# Longitudinal speed of sound and formation energy in crystals of four elements, calculated values

Below are 9 crystals of four elements. The columns give their longitudinal speed of sound and formation energy. These values come from PET-MAD-S 1.6 calculations in UPET.

```
crystal,structure,longitudinal speed of sound (km/s),formation energy (eV/atom)
Li2AsPSe4,P1,3.16,-0.61
AlIn2SbP2,I-4m2,4.65,-0.37
Al4InSb2As3,Cm,4.79,-0.41
ZrSnSe2S2,Cm,3.88,-1.05
Si5GePbC5,Cm,7.61,0.37
Al4Bi2SbP,I-42m,4.33,-0.19
NaLiSn4As4,P2/m,3.40,-0.28
Ta2WCN2,P-6m2,5.89,-0.73
Mg3CdSeS3,Pmm2,5.14,-1.43
```

Of all crystals here, Si5GePbC5 has the highest formation energy. Its value is 0.37 eV/atom. The lowest formation energy is that of Mg3CdSeS3, at −1.43 eV/atom. The longitudinal speed of sound does not follow the formation energy in any clear way here. Split the table by whether the crystals contain selenium. The 3 that do have a mean formation energy of −1.03 eV/atom. The rest have −0.27 eV/atom.